### Crystals that contain tellurium, with density and volume per atom

We calculated the density and volume per atom of 13 crystals that contain tellurium with PBEsol, using VASP 6.6.1. The table collects the results. Mean atomic mass is given for reference. It is determined by the formula, not computed.

```
crystal,mean atomic mass (u),density (g/cm³),volume per atom (Å³)
Cd2HgTe2Se (Imm2),126.60,6.5,32.36
La4TeS3 (Pm-3m),97.43,6.0,26.74
Mn2TeSe (P3m1),79.11,4.8,27.46
PrTaTe (P4/nmm),149.82,10.7,23.35
In2Cu2TeSeS2 (P1),78.43,5.5,23.61
Mg2AlAuTe4 (I-42m),97.87,5.2,31.34
FeGe2Te2Se (P3m1),89.21,6.7,22.04
ZnHg2TeSe2 (Immm),125.35,9.1,22.80
Zn6Te5O (P31m),87.19,5.9,24.46
Ti3SnTe8 (P-4),106.93,6.5,27.42
KTe (P-62m),83.35,3.3,41.51
Zn3CdTe4 (Pmm2),102.37,5.8,29.45
Sc2Ge2Te4Se (Cm),91.62,5.7,26.81
```

- The density ranges from 3.3 g/cm³ for KTe up to 10.7 g/cm³ for PrTaTe.
- Crystals with a higher mean atomic mass mostly have a higher density too.
- Mg2AlAuTe4 and Zn6Te5O go against this. Mg2AlAuTe4 has the higher mean atomic mass, 97.87 u to 87.19 u, while its density of 5.2 g/cm³ is lower than the 5.9 g/cm³ of Zn6Te5O.
- Heavier atoms would raise the density of Mg2AlAuTe4, but they are spread out more, 31.34 Å³ per atom against 24.46 Å³ for Zn6Te5O. Since density is mean atomic mass over volume per atom, Mg2AlAuTe4 ends up the less dense crystal.